## Crystals that contain oxygen: Young's modulus and Debye temperature

The table lists Young's modulus and Debye temperature for 17 crystals that contain oxygen. All values were calculated with SevenNet-0 in SevenNet 0.13.0.

| crystal | structure | Young's modulus (GPa) | elastic Debye temperature (K) |
|---|---|---|---|
| Cs3KP2O6F2 | Pmn2_1 | 24.99 | 197 |
| Y2TaAs3O | Immm | 79.07 | 253 |
| SrPb3O4 | Pm-3m | 92.65 | 254 |
| CdCuW2O8 | P2 | 79.36 | 288 |
| Sc2TeO2 | I4/mmm | 80.30 | 323 |
| La3AlO6 | R-3 | 101.18 | 341 |
| Os2Sb2O7 | Fd-3m | 188.80 | 402 |
| Zn4SiGeO8 | I-4 | 106.08 | 417 |
| YGaIn2O6 | R3 | 143.65 | 418 |
| AlInCu2O4 | C2/m | 126.55 | 419 |
| Y2TaNbO8 | C2 | 154.04 | 435 |
| Mg2Zn3O5 | I-4m2 | 109.89 | 442 |
| Sr2NbRuO6 | P4/mmm | 165.44 | 461 |
| LuAl2BiO6 | R3 | 213.78 | 482 |
| Sr3HfSn2O9 | P4/mmm | 212.65 | 495 |
| Al4CdCuO8 | F-43m | 145.63 | 517 |
| Mg3N2O8 | P2_1/c | 99.54 | 572 |

- At the top for Young's modulus stands LuAl2BiO6, with 213.78 GPa. At the bottom stands Cs3KP2O6F2, with 24.99 GPa.
- Where the Debye temperature is higher, the Young's modulus is mostly higher too.
- One exception is Mg3N2O8. Its Debye temperature is higher than that of Os2Sb2O7, 572 K against 402 K. Yet its Young's modulus is lower, 99.54 GPa against 188.80 GPa.